Calculated substitution energy, change in volume per atom and maximum gap near the Fermi level for a set of point defects in crystals that contain selenium

Using PBEsol within VASP 6.6.1, we calculated the substitution energy, change in volume per atom and maximum gap near the Fermi level of 13 point defects in crystals that contain selenium. The results are collected in the table.

| crystal | crystal structure | defect | substitution energy (eV) | change in volume (%) | max. gap near the Fermi level (eV) |
|---|---|---|---|---|---|
| Cd2SeS | P3m1 | Zn-doped, cell of 32 atoms | −0.2 | −1.443 | 0.7 |
| ZnCdSeS | P3m1 | Cu-doped, cell of 36 atoms | 1.5 | −1.035 | 0.5 |
| ZnCd2Te2Se | P3m1 | As-doped, cell of 24 atoms | 1.7 | −0.570 | 0.5 |
| K3SbSe4 | R3c | P-doped, cell of 32 atoms | 2.4 | −0.394 | 0.9 |
| Mg2SeS | P-4m2 | P-doped, cell of 32 atoms | 3.1 | −0.213 | 2.0 |
| Cd3Se2S | R3 | P-doped, cell of 24 atoms | 2.2 | −0.090 | 0.6 |
| Be3CdSeS3 | P3m1 | As-doped, cell of 32 atoms | 2.3 | 0.321 | 1.1 |
| ZnCd3Se2S2 | P3m1 | Ag-doped, cell of 32 atoms | 1.7 | 0.363 | 0.7 |
| Zn3CdSeS3 | P3m1 | Al-doped, +3% biaxial strain in the (0001) plane, cell of 32 atoms | 0.6 | 0.528 | 1.2 |
| K2Se | I4/mmm | Cl-doped, +1.5% biaxial strain in the (001) plane, cell of 24 atoms | −0.1 | 1.104 | 1.8 |
| MgZnSe2 | P3m1 | Cd-doped, cell of 36 atoms | 0.1 | 1.305 | 1.5 |
| MgSe | wurtzite | Te-doped, cell of 36 atoms | 0.9 | 1.374 | 2.4 |
| La2SeO2 | P-3m1 | Sb-doped, cell of 30 atoms | 3.5 | 1.767 | 1.3 |

In general, the maximum gap near the Fermi level is larger where the change in volume per atom is larger, although the relation is not strict. A counterexample is given by Al-doped Zn3CdSeS3 and P-doped Mg2SeS. With a change in volume per atom of 0.528 %, Al-doped Zn3CdSeS3 exceeds P-doped Mg2SeS (−0.213 %) in this respect, but its maximum gap near the Fermi level, 1.2 eV, is smaller than the 2.0 eV found for P-doped Mg2SeS. The largest change in volume per atom in the table, 1.767 %, belongs to Sb-doped La2SeO2, and the smallest, −1.443 %, to Zn-doped Cd2SeS. Separating the 7 crystals that contain cadmium from the rest gives mean change in volume per atom values of −0.275 % and 0.824 %, respectively.

All defects are neutral, and their energies refer to the exchange of atoms with the pure elements.